Here I report calculated distance to the site's neighbours and change in volume per atom for 18 antimony-doped crystals. All values come from PBEsol calculations carried out in the unnamed code.

<table>
<tr><th>crystal</th><th>crystal structure</th><th>defect</th><th>mean distance to neighbours (Å)</th><th>change in volume (%)</th></tr>
<tr><td>PbTiO3</td><td>P2_1/m</td><td>Sb-doped, cell of 30 atoms</td><td>2.25</td><td>-1.7</td></tr>
<tr><td>MgZn3TeS3</td><td>P3m1</td><td>Sb-doped, cell of 32 atoms</td><td>2.54</td><td>-0.5</td></tr>
<tr><td>AgInTe2</td><td>I-42d</td><td>Sb-doped, cell of 32 atoms</td><td>2.73</td><td>-0.4</td></tr>
<tr><td>Mg4CdTe4Se</td><td>R-3m</td><td>Sb-doped, cell of 30 atoms</td><td>2.95</td><td>-0.1</td></tr>
<tr><td>MgCdHgTe3</td><td>P3m1</td><td>Sb-doped, cell of 48 atoms</td><td>2.76</td><td>0.0</td></tr>
<tr><td>MnSe</td><td>Immm</td><td>Sb-doped, +2% biaxial strain in the (11-20) plane, cell of 36 atoms</td><td>2.75</td><td>0.1</td></tr>
<tr><td>Si2Ge3Sn5</td><td>R3m</td><td>Sb-doped, cell of 30 atoms</td><td>2.81</td><td>0.5</td></tr>
<tr><td>Zn3CdAg3Sn</td><td>Pmm2</td><td>Sb-doped, cell of 32 atoms</td><td>3.17</td><td>0.5</td></tr>
<tr><td>Ag</td><td>P6_3/mmc</td><td>Sb-doped, cell of 36 atoms</td><td>2.92</td><td>1.0</td></tr>
<tr><td>Ba2ZrSnO6</td><td>Fm-3m</td><td>Sb-doped, cell of 40 atoms</td><td>2.11</td><td>1.1</td></tr>
<tr><td>Mg2Zn2SiGeS8</td><td>C2/m</td><td>Sb-doped, cell of 56 atoms</td><td>2.60</td><td>1.1</td></tr>
<tr><td>CuInS2</td><td>I-42d</td><td>Sb-doped, cell of 32 atoms</td><td>2.64</td><td>1.2</td></tr>
<tr><td>TaSiC2</td><td>R3m</td><td>Sb-doped, cell of 64 atoms</td><td>2.16</td><td>1.2</td></tr>
<tr><td>MgRhF6</td><td>R-3</td><td>Sb-doped, cell of 32 atoms</td><td>1.90</td><td>1.4</td></tr>
<tr><td>Mg2CdSeS2</td><td>Cmc2_1</td><td>Sb-doped, cell of 36 atoms</td><td>2.77</td><td>1.5</td></tr>
<tr><td>Sn4TeSe2S5</td><td>Cm</td><td>Sb-doped, cell of 24 atoms</td><td>2.99</td><td>1.5</td></tr>
<tr><td>TiTaSi4</td><td>Amm2</td><td>Sb-doped, cell of 30 atoms</td><td>2.77</td><td>2.8</td></tr>
<tr><td>Mg2SiO4</td><td>spinel</td><td>Sb-doped, cell of 56 atoms</td><td>2.31</td><td>3.5</td></tr>
</table>

Within this table, the distance to the site's neighbours and the change in volume per atom appear to be unrelated. A nearly identical distance to the site's neighbours (2.73 Å for Sb-doped AgInTe2, 2.77 Å for Sb-doped TiTaSi4) does not imply a similar change in volume per atom: the values are -0.4 % and 2.8 %. In terms of distance to the site's neighbours, Sb-doped Zn3CdAg3Sn (3.17 Å) and Sb-doped MgRhF6 (1.90 Å) mark the two ends of the set.